## Calculated surface energy, work function and density of states near the Fermi level of films that contain copper

The following table collects surface energy, work function and density of states near the Fermi level for 16 films that contain copper. These are calculated values, obtained with PBEsol using Quantum ESPRESSO 7.5.

| crystal | crystal structure | film | surface energy (J/m²) | work function (eV) | DOS within 0.2 eV of the Fermi level (states/eV per atom) |
|---|---|---|---|---|---|
| Al3Cu(111) | Cu3Au type | 4.5 Å | 0.968 | 4.31 | 0.67 |
| CrFeNiCu(110) | P4mm | 3.4 Å | 2.492 | 4.65 | 1.13 |
| NbCu(10-10) | NiAs type | 10.3 Å | 1.320 | 4.79 | 0.80 |
| CoCu2(11-20) | CdI2 type | 3.7 Å | 2.203 | 4.55 | 0.92 |
| Cu3Ag(111) | Cu3Au type | 8.6 Å | 1.365 | 4.85 | 0.28 |
| TlCu2Se2(100) | I4/mmm | 3.8 Å | 0.356 | 4.90 | 0.30 |
| YCu2Ge2(100) | I4/mmm | 6.0 Å | 1.611 | 4.21 | 0.56 |
| CoCu5(001) | P2/m | 18.5 Å | 1.739 | 4.99 | 0.67 |
| Li2CuO2(010) | Immm | 7.4 Å | 0.682 | 3.13 | 0.66 |
| Ni3Cu2(110) | I4/mmm | 7.0 Å | 2.355 | 4.91 | 1.41 |
| Hf2NiCu(010) | Amm2 | 4.8 Å | 2.075 | 3.83 | 0.93 |
| La2CuO4(100) | I4/mmm | 4.0 Å | 1.041 | 4.45 | 0.22 |
| ZnCuO2(11-20) | P3m1 | 6.4 Å | 0.877 | 5.70 | 0.59 |
| CuAu2(001) | C2/c | 6.8 Å | 1.139 | 5.15 | 0.27 |
| Co2NiCu2(001) | Immm | 12.4 Å | 3.221 | 4.35 | 1.25 |
| CuSe2(010) | Pnnm | 6.1 Å | 0.224 | 5.20 | 0.51 |

Among the crystals in the table, Co2NiCu2(001) has the highest surface energy (3.221 J/m²), and CuSe2(010) has the lowest surface energy (0.224 J/m²). Crystals with a higher surface energy tend to have a higher density of states near the Fermi level as well.

Cu3Ag(111) and Li2CuO2(010) are one example that goes against this tendency. Cu3Ag(111) has the higher surface energy (1.365 J/m² against 0.682 J/m²), but its density of states near the Fermi level is lower: 0.28 states/eV per atom against 0.66 states/eV per atom. Likewise, La2CuO4(100) has a higher surface energy than CuSe2(010) (1.041 J/m² and 0.224 J/m²), and still its density of states near the Fermi level is lower, at 0.22 states/eV per atom for La2CuO4(100) and 0.51 states/eV per atom for CuSe2(010). Among the crystals, 4 contain nickel. Their mean surface energy is 2.536 J/m², against 1.127 J/m² for the other crystals.